## Band gap, ionisation energy and electron affinity in a set of films that contain germanium

This table holds calculated band gap, ionisation energy and electron affinity for 10 films that contain germanium. The method was PBE0@PBE, run in GPAW. The structures were relaxed beforehand with PBEsol.

| crystal | crystal structure | film | band gap (eV) | ionisation energy (eV) | electron affinity (eV) |
|---|---|---|---|---|---|
| MgGeSe3(11-20) | R3c | 13.2 Å | 1.91 | 6.857 | 4.948 |
| SiGeO4(010) | P2_1/c | 8.7 Å | 5.55 | 10.280 | 4.732 |
| GeO2(100) | P4_12_12 | 5.0 Å | 6.23 | 10.186 | 3.953 |
| ZrGeSO3(001) | – | 10 Å, S at the surface | 3.04 | 6.953 | 3.912 |
| Al2Ge2O7(001) | C2/c | 13.7 Å | 6.08 | 9.664 | 3.579 |
| ZrGeSeO3(001) | – | 10 Å, Se at the surface | 2.00 | 5.556 | 3.554 |
| Si5Ge(010) | Imm2 | 11.6 Å, H-capped | 2.19 | 5.247 | 3.059 |
| Si2Ge3Sn(100) | I-4m2 | 6.1 Å, H-capped | 2.38 | 5.170 | 2.785 |
| MgGeN2(010) | Pna2_1 | 6.6 Å | 4.00 | 6.713 | 2.711 |
| SiGe(100) | I-4m2 | 3.9 Å, H-capped | 3.46 | 5.729 | 2.268 |

Crystals with a larger band gap tend to have a higher ionisation energy as well. The rule is not strict. Compare Si2Ge3Sn(100) and MgGeSe3(11-20). Si2Ge3Sn(100) has the larger band gap, 2.38 eV against 1.91 eV. But its ionisation energy, 5.170 eV, is lower than the 6.857 eV of MgGeSe3(11-20). The mean band gap is 4.58 eV for the 5 crystals that contain oxygen, and 2.79 eV for the rest.